**Crystals of four elements compared by mean nearest-neighbour distance, density and formation energy**

The table lists 14 crystals of four elements with their mean nearest-neighbour distance, density and formation energy. All values come from MACE-MPA-0 calculations run in MACE.

```
crystal             mean nearest-neighbour distance (Å)  density (g/cm³)  formation energy (eV/atom)
GaIn5As5N (P3m1)                                  2.530             5.36                     -0.0516
AlIn3SbP3 (Pmm2)                                  2.522             4.48                     -0.2473
ZrSi2GeO8 (P2/m)                                  1.838             4.99                     -2.6035
CaCuTeO (Pmmm)                                    2.415             4.44                     -0.7930
BaY2HfO6 (R32)                                    2.135             6.24                     -3.2473
TaCo3Ir3Mo (Pm)                                   2.592            15.87                     -0.3005
BaSc2ZrO6 (Pmc2_1)                                2.158             5.24                     -3.3873
Zr4W3MoSi8 (Pm)                                   2.493             8.05                     -0.4503
ScInTe2Se (P2/m)                                  2.852             5.94                     -0.7464
VTl3Se2S2 (Fmm2)                                  2.540             6.45                     -0.5893
TaNb3C2N2 (Pmm2)                                  2.222             9.59                     -0.7804
SrCaTi2O6 (Amm2)                                  2.034             4.42                     -3.2741
Ta5NbC2N (P1)                                     2.174            13.78                     -0.6724
ZnSnAsP (Pmm2)                                    2.471             4.86                     -0.1922
```

In the table, GaIn5As5N has the highest formation energy. That value is -0.0516 eV/atom. At the other end sits BaSc2ZrO6, with -3.3873 eV/atom. Now compare the mean nearest-neighbour distance with the formation energy. Crystals whose mean nearest-neighbour distance is larger mostly have a higher formation energy too. This is a tendency, not a strict rule. Not every pair follows this. For ScInTe2Se, the mean nearest-neighbour distance is 2.852 Å, above the 2.471 Å of ZnSnAsP. But the formation energy of ScInTe2Se is -0.7464 eV/atom, which is lower than the -0.1922 eV/atom of ZnSnAsP.